# Calculated density and volume per atom in crystals that contain aluminium

Here 18 crystals that contain aluminium are listed with density and volume per atom. These values were calculated in MACE 0.3.16 with MACE-MPA-0. Unlike the other columns, the mean atomic mass follows directly from the formula.

| crystal | structure | mean atomic mass (u) | density (g/cm³) | volume per atom (Å³) |
|---|---|---|---|---|
| Al5BN6 | R3 | 19.15 | 3.264 | 9.742 |
| AlCuS2 | R3m | 38.66 | 3.278 | 19.587 |
| AlGaSiO5 | Pc | 25.60 | 3.663 | 11.604 |
| ScAlO3 | cubic perovskite | 23.99 | 4.155 | 9.586 |
| LiGdAl3 | I4mm | 49.03 | 4.205 | 19.363 |
| AlIn5P6 | Cm | 65.58 | 4.256 | 25.586 |
| Al4GaCuO8 | F-43m | 26.37 | 4.501 | 9.729 |
| AlGa2InP2N2 | Pm | 46.40 | 4.613 | 16.704 |
| Al12NiAgRh2 | I4/mmm | 43.51 | 4.694 | 15.393 |
| MgZnAl4Te8 | F-43m | 87.03 | 5.027 | 28.750 |
| AlCuTe2 | Ama2 | 86.43 | 5.081 | 28.248 |
| AlGaAg2O4 | P-6m2 | 47.06 | 6.502 | 12.017 |
| Al5Cu3Ru2 | C2/m | 52.77 | 6.575 | 13.327 |
| AlAg | I4_1/amd | 67.43 | 6.704 | 16.701 |
| Al4CoNiRu2 | Cmmm | 53.46 | 6.936 | 12.800 |
| TaAlCu | Cmmm | 90.49 | 10.046 | 14.958 |
| AlIr2Si2 | P-3m1 | 93.52 | 10.287 | 15.096 |
| Hf3Ta2Al3 | P6_3/mcm | 122.29 | 10.879 | 18.666 |

The density ranges from 3.264 g/cm³ for Al5BN6 to 10.879 g/cm³ for Hf3Ta2Al3. A higher mean atomic mass mostly goes with a higher density. This is a tendency, not a strict rule. Compare AlIn5P6 with AlGaAg2O4. The mean atomic mass of AlIn5P6 is higher: 65.58 u against 47.06 u. The density of AlIn5P6 is lower: 4.256 g/cm³ against 6.502 g/cm³. AlIn5P6 has the heavier atoms of the two. It is still the less dense one. Its atoms take up more room, at 25.586 Å³ per atom against 12.017 Å³ for AlGaAg2O4. Density is the mean atomic mass divided by the volume per atom, so this explains the difference.